# Computed band gaps for a set of crystals of space group R-3c

We calculated the band gaps of 10 crystals of space group R-3c with PBE in CP2K. The results are collected in the table below. The crystal structures were relaxed beforehand with a different method, PBEsol. The mean atomic mass follows from the chemical formula alone, so it is not a calculated result.

```
crystal  band gap (eV)  mean atomic mass (u)
InWAs3            0.00                   105
LaWAs3            0.00                   110
WSbAs3            0.00                   106
Al5Rh             0.00                    40
AlInO3            2.17                    38
LiAsO3            2.47                    26
LiNO3             3.11                    14
LuYO3             3.12                    62
LiPO3             3.77                    17
AlF3              7.86                    21
```

The series LiNO3 3.11 eV, LiPO3 3.77 eV, LiAsO3 2.47 eV differs in one element only, which moves down a group of the periodic table. Along the series the band gap goes up at some steps and down at others. When the crystals are compared by band gap, those with a larger band gap mostly have a lower mean atomic mass. LuYO3 and AlInO3 do not follow this tendency. LuYO3 has the larger band gap (3.12 eV against 2.17 eV), but its mean atomic mass is higher (62 u against 38 u). The band gap of LiNO3 is 3.11 eV and that of LuYO3 is 3.12 eV, almost the same. Their mean atomic masses, 14 u and 62 u, differ clearly.